Computed mean nearest-neighbour distance and shear modulus across crystals that contain molybdenum

Table of mean nearest-neighbour distance and shear modulus, calculated with SevenNet-0+D3(BJ) in SevenNet, covering 10 crystals that contain molybdenum.

| crystal | structure | mean nearest-neighbour distance (Å) | shear modulus (GPa) |
|---|---|---|---|
| WMo3S8 | Pmm2 | 2.4038 | 33.0 |
| CrMoS4 | P-6m2 | 2.3511 | 27.4 |
| WMo3Se2S6 | Imm2 | 2.4257 | 26.7 |
| WMoSe2S2 | P-6m2 | 2.4731 | 22.4 |
| Mo2TeSe3 | P-3m1 | 2.5687 | 18.4 |
| MoTeSe | P-6m2 | 2.6289 | 18.0 |
| WMoTe4 | Cm | 2.7159 | 17.5 |
| Mo4TeSe7 | Pm | 2.5458 | 16.8 |
| Mo4Te3Se5 | Pm | 2.5703 | 16.7 |
| Mo2TeSeS2 | Pm | 2.4734 | 16.1 |

Most crystals with a larger mean nearest-neighbour distance have a lower shear modulus, but the trend is not strict. Compare MoTeSe with Mo2TeSeS2: MoTeSe has the larger mean nearest-neighbour distance (2.6289 Å against 2.4734 Å) but the higher shear modulus (18.0 GPa against 16.1 GPa). WMoTe4 and Mo4Te3Se5 likewise break the pattern. Although the mean nearest-neighbour distance of WMoTe4 is larger (2.7159 Å against 2.5703 Å), its shear modulus is higher (17.5 GPa against 16.7 GPa). Of all entries, WMo3S8 shows the highest shear modulus (33.0 GPa) and Mo2TeSeS2 the lowest (16.1 GPa). Averaged over the 6 crystals that contain tellurium, the shear modulus is 17.2 GPa. The remaining crystals average 27.4 GPa.